For 13 crystals that contain potassium, we calculated the mean nearest-neighbour distance, band gap and effective electron mass with PBE, using SIESTA, and gathered the results in the table. One property here is not a result of the calculations at all: the mean atomic mass follows from the formula alone.

\begin{tabular}{lrrrr}
\hline
crystal & mean nearest-neighbour distance (Å) & mean atomic mass (u) & band gap (eV) & electron mass (mₑ) \\
\hline
K4HBr3 (Pm-3m) & 3.290 & 49.64 & 3.3 & 0.83 \\
Cs2KInI6 (Fm-3m) & 3.263 & 118.11 & 1.1 & 0.31 \\
K5ICl4 (P4/mmm) & 3.243 & 46.42 & 4.0 & 0.44 \\
KInTe2 (I4/mcm) & 3.087 & 102.28 & 0.9 & 0.28 \\
K2AuSbCl6 (Fm-3m) & 2.907 & 60.96 & 0.3 & 0.28 \\
K2PtBr6 (Fm-3m) & 2.788 & 83.63 & 0.9 & 0.49 \\
K2GeBr6 (P2\_1/c) & 2.726 & 70.03 & 0.8 & 0.57 \\
K2Be2AsP (P-6m2) & 2.593 & 33.69 & 0.9 & 0.42 \\
K2ZnO2 (Immm) & 2.299 & 35.11 & 0.6 & 0.39 \\
KO (P-62m) & 2.113 & 27.55 & 2.1 & 0.87 \\
KAlAgF5 (Pmmm) & 2.067 & 33.62 & 3.2 & 0.66 \\
KPbCO3F (P-6m2) & 1.877 & 46.47 & 3.2 & 0.61 \\
K3NaS2O8 (P-3m1) & 1.835 & 23.74 & 5.2 & 0.51 \\
\hline
\end{tabular}

Look down the table and a trend appears: crystals whose mean atomic mass is higher usually have a mean nearest-neighbour distance that is larger. Compare K2GeBr6 with K5ICl4. K2GeBr6 has a higher mean atomic mass, 70.03 u against 46.42 u, and still its mean nearest-neighbour distance, at 2.726 Å, is smaller than that of K5ICl4, at 3.243 Å. Of all the crystals here, K4HBr3 has the largest mean nearest-neighbour distance (3.290 Å) and K3NaS2O8 the smallest (1.835 Å). Take K5ICl4 and KPbCO3F. Their mean atomic masses are almost equal, at 46.42 u and 46.47 u, while their mean nearest-neighbour distances, at 3.243 Å and 1.877 Å, are clearly different.